Band gap and maximum atomic spin moment computed for crystals that contain fluorine

Calculations with PBE+U in SIESTA 5.4.2 were carried out for 8 crystals that contain fluorine, and the resulting band gap and maximum atomic spin moment are tabulated below. Prior to these calculations, the structures had been relaxed with PBE. The mean atomic mass column follows directly from the formula, not from the calculations.

\begin{tabular}{lrrrr}
\hline
crystal & structure & band gap (eV) & mean atomic mass (u) & max. spin moment of an atom (μB) \\
\hline
ZnCdCu2F8 & Cmme & 2.8 & 38 & 0.778 \\
ZnCdCu2F8 & I422 & 2.9 & 38 & 0.774 \\
ZnCdCu2F8 & Cccm & 2.7 & 38 & 0.778 \\
K2FeAgF6 & Fm-3m & 1.8 & 36 & 4.342 \\
KNiF3 & cubic perovskite & 4.5 & 31 & 1.769 \\
K2NiF4 & I4/mmm & 5.3 & 30 & 1.792 \\
LiMn2N2F2 & Cm & 0.7 & 26 & 4.091 \\
LiCoF4 & P2\_1/c & 1.9 & 24 & 3.261 \\
\hline
\end{tabular}

Among the crystals listed, the maximum atomic spin moment is largest for K2FeAgF6 at 4.342 μB and smallest for ZnCdCu2F8 (I422) at 0.774 μB. A tendency is seen for the maximum atomic spin moment to be smaller in crystals whose mean atomic mass is higher. This does not hold for K2FeAgF6 and K2NiF4. The mean atomic mass of K2FeAgF6 is higher, 36 u against 30 u, while its maximum atomic spin moment is larger, 4.342 μB against 1.792 μB. Averaged over the 3 crystals that contain cadmium, the maximum atomic spin moment is 0.777 μB. Over the other crystals it is 3.051 μB. It cannot be concluded from these calculations that all of the crystals can be made. Several exist only on paper.